### Minimum direct gaps of crystals of two elements

We calculated the minimum direct gaps of 13 crystals of two elements with G0W0@PBE, using ABINIT 10.8.3. The results are summarized in the table. The crystal structures had been relaxed with LDA before these calculations. The mean atomic mass in the table follows from the chemical formula alone.

```
crystal,minimum direct gap (eV),mean atomic mass (u)
ZnTe (zinc blende),2.24,96
TiO2 (P4_2/nmc),3.87,27
SiC (zinc blende),5.65,20
K2Te (antifluorite),4.02,69
AlSb (zinc blende),2.39,74
Ag2O (Pn-3m),1.02,77
Ag2Se (Pn-3m),2.69,98
AlSb (wurtzite),1.60,74
MgH2 (rutile),6.77,9
Cs2Te (P6_3/mmc),3.17,131
MgO (zinc blende),6.00,20
K2Te (P6_3/mmc),3.00,69
La2O3 (P-3m1),5.47,65
```

Crystals with a larger minimum direct gap tend to have a lower mean atomic mass. For Cs2Te and AlSb (wurtzite), the relation is reversed. The minimum direct gap of Cs2Te is larger (3.17 eV against 1.60 eV), but its mean atomic mass is higher (131 u against 74 u).